Calculated defect formation energy, outward shift of the neighbours and maximum gap near the Fermi level for point defects in crystals that contain mercury

Listed below are 9 point defects in crystals that contain mercury with their defect formation energy, outward shift of the neighbours and maximum gap near the Fermi level, as calculated with PBE in VASP 6.6.1.

```
crystal     crystal structure                                                                                     defect  defect formation energy (eV)  mean outward shift of neighbours (Å)  max. gap near the Fermi level (eV)
ZnCdHgTe3                Imm2                                                               Cd vacancy, cell of 29 atoms                           2.3                                  -0.3                                 0.3
Cd2HgSeS2                P3m1              Hg-on-Se antisite, +1.6% biaxial strain in the (0001) plane, cell of 24 atoms                           1.9                                   0.2                                 0.8
ZnHgTeSe                 Pmm2                      Se vacancy, +0.5% biaxial strain in the (100) plane, cell of 31 atoms                           1.8                                   0.0                                 0.5
Mg3HgSe2S2               Pmm2                                                        Se-on-Hg antisite, cell of 32 atoms                           1.8                                   0.0                                 1.2
ZnHgSeS                   R3m                                                               Se vacancy, cell of 27 atoms                           1.8                                  -0.2                                 0.8
Zn2Hg2SeS3               Pmm2                                                               Se vacancy, cell of 31 atoms                           1.5                                  -0.2                                 1.0
Cd4HgS5                   R3m                                                  S vacancy (site 2 of 5), cell of 29 atoms                           1.2                                  -0.1                                 1.4
Cd2HgS3                  P3m1  Hg-on-Cd antisite (site 2 of 2), −1% biaxial strain in the (0001) plane, cell of 24 atoms                           1.0                                   0.0                                 0.3
ZnHgS2                    R3m                                                        Zn-on-Hg antisite, cell of 28 atoms                          -1.5                                  -0.2                                 0.5
```

The outward shift of the neighbours and the maximum gap near the Fermi level showed no evident connection among these crystals.